# Calculated volume per atom and maximum zone-centre phonon frequency without LO shift for crystals that contain vanadium

Calculations with SevenNet-0+D3(BJ) in SevenNet give the volume per atom and maximum zone-centre phonon frequency without LO shift of the 8 crystals that contain vanadium shown in the table.

| crystal | structure | volume per atom (Å³) | max. phonon at Γ, no LO shift (cm⁻¹) |
|---|---|---|---|
| NaVS3 | R3c | 19.5 | 449 |
| Zr2TiVS8 | P-3m1 | 19.4 | 350 |
| VClO | Pmmn | 16.4 | 483 |
| LuVO4 | I4_1/amd | 12.8 | 888 |
| HfTi2VO8 | Cm | 12.6 | 798 |
| Li2V4O11 | C2/m | 11.3 | 1023 |
| V4Cu2O11 | C2/m | 11.2 | 952 |
| VCr2AlO6 | R3 | 9.9 | 631 |

The volume per atom ranges from 9.9 Å³ for VCr2AlO6 to 19.5 Å³ for NaVS3. In general, the higher the maximum zone-centre phonon frequency without LO shift, the smaller the volume per atom, although the trend is not strict. An exception: LuVO4 has a higher maximum zone-centre phonon frequency without LO shift than VCr2AlO6 (888 cm⁻¹ and 631 cm⁻¹), but the volume per atom of LuVO4, 12.8 Å³, is larger than that of VCr2AlO6, 9.9 Å³.